Films with (110) faces that contain ruthenium compared by density of states near the Fermi level, surface energy and mean nearest-neighbour distance

Below are density of states near the Fermi level, surface energy and mean nearest-neighbour distance for 14 films with (110) faces that contain ruthenium. All values come from PBE calculations run in Quantum ESPRESSO.

```
crystal        crystal structure    film  DOS within 0.2 eV of the Fermi level (states/eV per atom)  surface energy (J/m²)  mean nearest-neighbour distance (Å)
Ta2RuRe(110)             Heusler   6.8 Å                                                       0.80                  2.636                                2.701
TaNbRu2(110)              P4/mmm   6.5 Å                                                       0.92                  2.372                                2.665
Ta2NbRu3(110)             P4/mmm   6.5 Å                                                       0.77                  2.288                                2.657
IrRu(110)                 P4/mmm   9.6 Å                                                       1.33                  3.109                                2.647
TiRu(110)              CsCl type   6.5 Å                                                       0.76                  2.590                                2.616
NbAlRu2(110)              P4/mmm  11.0 Å                                                       0.45                  2.167                                2.611
TaAlRu2(110)              P4/mmm   4.4 Å                                                       0.93                  2.362                                2.576
Hf2NiRu(110)              P4/mmm   4.5 Å                                                       0.65                  1.664                                2.567
TiTaRu2(110)              P4/mmm   4.4 Å                                                       0.80                  2.198                                2.565
Al2RhRu(110)              P4/mmm  10.6 Å                                                       0.68                  2.140                                2.562
TiAlNiRu(110)               P4mm   6.5 Å                                                       0.50                  1.883                                2.520
Mn2RuSi(110)               F-43m   4.1 Å                                                       0.70                  2.265                                2.494
RuSi(110)              CsCl type   8.3 Å                                                       0.43                  1.652                                2.491
FeRu2Si(110)             Heusler   4.2 Å                                                       1.30                  2.234                                2.484
```

IrRu(110) and RuSi(110) mark the two ends of the range in surface energy, with 3.109 J/m² and 1.652 J/m². In general, the surface energy increases with the density of states near the Fermi level, though not in every case. FeRu2Si(110) and TiRu(110) go against this. FeRu2Si(110) has the higher density of states near the Fermi level (1.30 states/eV per atom against 0.76 states/eV per atom), yet its surface energy, 2.234 J/m², is lower than that of TiRu(110), 2.590 J/m².